Results for crystals of three elements: band gaps

Using GPAW 26.7.0 with GLLB-SC, we calculated the band gaps of 10 crystals of three elements. The table summarizes the values. The crystal structures had been relaxed with r2SCAN before these calculations were run. Unlike the other columns, the mean atomic mass comes from the formula alone, not from the calculations.

| crystal | structure | band gap (eV) | mean atomic mass (u) |
|---|---|---|---|
| HfSnO4 | P2/c | 6.110 | 60.2 |
| KBaI3 | P4/mbm | 6.772 | 111.4 |
| TaAgO3 | Fd-3m | 2.631 | 67.4 |
| Al2GaP3 | I-4m2 | 2.726 | 36.1 |
| ZrHfO4 | P-4m2 | 7.434 | 55.6 |
| GeSnO4 | Cmmm | 2.983 | 42.6 |
| Sc2Ti2O7 | C2/m | 6.160 | 27.1 |
| Ag2PbO2 | C2/c | 2.937 | 91.0 |
| Si3Ge4Sn | Pmm2 | 0.546 | 61.7 |
| GaBO3 | R-3c | 6.752 | 25.7 |

- There is no clear connection between the band gap and the mean atomic mass of these crystals.
- At the upper end of the band gap values is ZrHfO4, with 7.434 eV. At the lower end is Si3Ge4Sn, with 0.546 eV.
- The band gap of KBaI3 (6.772 eV) is close to that of GaBO3 (6.752 eV), but the mean atomic mass is clearly different, at 111.4 u against 25.7 u.